For 9 crystals of space group F-43m that contain oxygen, the minimum direct gaps were computed with WC using GPAW, and the results are collected in the following table. The geometries were taken from an earlier relaxation with PBEsol. No calculation is involved in the mean atomic mass, which is determined by the formula. Calculations of this kind do not show whether all of these crystals can be made, and some of them exist only on paper.

| crystal | mean atomic mass (u) | minimum direct gap (eV) |
|---|---|---|
| Mg4TiSiO8 | 21.5 | 4.6 |
| Mg4SiGeO8 | 23.3 | 4.0 |
| Mg4SiSnO8 | 26.6 | 3.2 |
| Mg4ZrSnO8 | 31.1 | 2.6 |
| Mg4SiPbO8 | 32.9 | 1.8 |
| Sc4ZnCdO8 | 34.7 | 3.0 |
| ZnGa4CdO8 | 41.8 | 2.0 |
| ZnCdRh4O8 | 51.2 | 0.7 |
| ZnIn4CdO8 | 54.6 | 1.1 |

When the crystals are compared in pairs, the one with the larger minimum direct gap usually has the lower mean atomic mass. A counterexample is Sc4ZnCdO8, whose minimum direct gap (3.0 eV) is larger than that of Mg4ZrSnO8 (2.6 eV) but whose mean atomic mass (34.7 u) is higher than the value for Mg4ZrSnO8 (31.1 u). A mean minimum direct gap of 1.7 eV is obtained for the 4 crystals that contain cadmium, compared with 3.2 eV for the others.